### Calculated effective electron mass, band gap and effective hole mass of crystals that contain scandium

This table lists 12 crystals that contain scandium with their effective electron mass, band gap and effective hole mass. All values were calculated with LDA in VASP 6.6.1.

```json
[
  {"crystal": "ScAlGa2In2N6", "structure": "P1", "electron mass (mₑ)": 0.256, "band gap (eV)": 2.0, "hole mass (mₑ)": 2.08},
  {"crystal": "YSc3In2N6", "structure": "C2/m", "electron mass (mₑ)": 0.289, "band gap (eV)": 0.6, "hole mass (mₑ)": 0.52},
  {"crystal": "ScGa2InO6", "structure": "P-3m1", "electron mass (mₑ)": 0.313, "band gap (eV)": 2.3, "hole mass (mₑ)": 2.23},
  {"crystal": "YSc2In2N5", "structure": "R3m", "electron mass (mₑ)": 0.343, "band gap (eV)": 0.6, "hole mass (mₑ)": 0.41},
  {"crystal": "Sc2AlGa2N5", "structure": "R3m", "electron mass (mₑ)": 0.349, "band gap (eV)": 0.6, "hole mass (mₑ)": 0.67},
  {"crystal": "YSc3InN5", "structure": "Cm", "electron mass (mₑ)": 0.372, "band gap (eV)": 0.6, "hole mass (mₑ)": 0.62},
  {"crystal": "ScInO3", "structure": "R-3", "electron mass (mₑ)": 0.454, "band gap (eV)": 3.4, "hole mass (mₑ)": 1.80},
  {"crystal": "LaScAl2O6", "structure": "P4/mmm", "electron mass (mₑ)": 0.719, "band gap (eV)": 2.0, "hole mass (mₑ)": 0.82},
  {"crystal": "LuScNb2O8", "structure": "I-4m2", "electron mass (mₑ)": 0.994, "band gap (eV)": 3.5, "hole mass (mₑ)": 1.36},
  {"crystal": "LuScTa2O8", "structure": "I-4m2", "electron mass (mₑ)": 1.100, "band gap (eV)": 3.9, "hole mass (mₑ)": 1.44},
  {"crystal": "ScTaSi2O8", "structure": "I-4m2", "electron mass (mₑ)": 1.583, "band gap (eV)": 3.7, "hole mass (mₑ)": 2.41},
  {"crystal": "Sc2CS", "structure": "R3m", "electron mass (mₑ)": 1.640, "band gap (eV)": 0.7, "hole mass (mₑ)": 1.05}
]
```

On the whole, effective hole mass follows band gap: where the band gap is larger, the effective hole mass tends to be larger. Not every pair follows this. LuScNb2O8 has a larger band gap than ScAlGa2In2N6, 3.5 eV against 2.0 eV, yet its effective hole mass is smaller: 1.36 mₑ against 2.08 mₑ. The 6 crystals that contain oxygen have a mean band gap of 3.1 eV. For the others, the mean is 0.8 eV.